Calculated electron affinity and band gap of sheets that contain molybdenum

Below are calculated values for 11 sheets that contain molybdenum. The table gives the electron affinity and band gap, computed with r2SCAN in GPAW.

```
crystal       electron affinity (eV)  band gap (eV)
CuMoTeO6                        7.06            0.6
CdMoSO6                         5.80            3.3
HfMoSnS6                        5.65            0.3
ZrMo2O8                         5.52            3.7
W2MoS6                          4.27            1.7
W2MoSe2S4                       4.06            1.7
Mo2TeSe2S                       3.98            1.4
Mo2TeSe3                        3.98            1.4
WMo2Se6                         3.97            1.5
WMoTe3S                         3.93            1.1
W2MoTe2Se2S2                    3.80            1.5
```

The band gap does not follow the electron affinity in any clear way here.